VASP calculations with r2SCAN gave the mean nearest-neighbour distances of the 9 crystals of space group C222 in the table. The mean atomic mass is not a calculated result but follows from the formula.

\begin{tabular}{lrr}
\hline
crystal & mean atomic mass (u) & mean nearest-neighbour distance (Å) \\
\hline
Hf3TaSi8 & 78 & 2.591 \\
AlGaInSb2As & 88 & 2.743 \\
TiVW2N2 & 82 & 2.080 \\
In4Cu2AsPSe4 & 84 & 2.498 \\
HfNb3O8 & 49 & 2.020 \\
ZrHf2O6 & 60 & 1.940 \\
Si11C & 27 & 2.371 \\
In8CuAg3 & 109 & 2.860 \\
Cd2TeSe & 108 & 2.707 \\
\hline
\end{tabular}

A higher mean atomic mass generally goes with a larger mean nearest-neighbour distance here, though not in every case. An exception: ZrHf2O6 has a higher mean atomic mass than Si11C (60 u against 27 u), yet its mean nearest-neighbour distance is smaller (1.940 Å against 2.371 Å).

Such calculations cannot tell whether all of these crystals can be prepared. Some of them are known only on paper.